# Calculated minimum direct gaps for crystals of three elements

We calculate the minimum direct gaps of 12 crystals of three elements with TASK, running GPAW 26.7.0, and collect the results in this table. We take the crystal structures from relaxations carried out with r2SCAN. The calculations do not produce the mean atomic mass. We compute it from the formula.

```
crystal          structure  mean atomic mass (u)  minimum direct gap (eV)
HfPdSn        half-Heusler                   135                     1.87
Pb2SeS               P-4m2                   131                     2.00
Pb2SeS                R-3m                   131                     1.39
TlPbBr3             I4/mcm                   130                     3.23
TlPbBr3   cubic perovskite                   130                     2.82
Ge3Te2Se              C2/m                    92                     0.22
NaLuS2                R-3m                    66                     4.56
SrAs2C                R-3m                    62                     1.48
ZrSO                P4/nmm                    46                     1.57
YAlN2                 C2/m                    36                     2.68
Ca3SiO               Pm-3m                    33                     0.68
NiCO3                 R-3c                    24                     2.70
```

The minimum direct gap and the mean atomic mass show no clear relation in this table. For the 3 crystals that contain selenium, the minimum direct gap averages 1.20 eV, compared with 2.40 eV for the rest.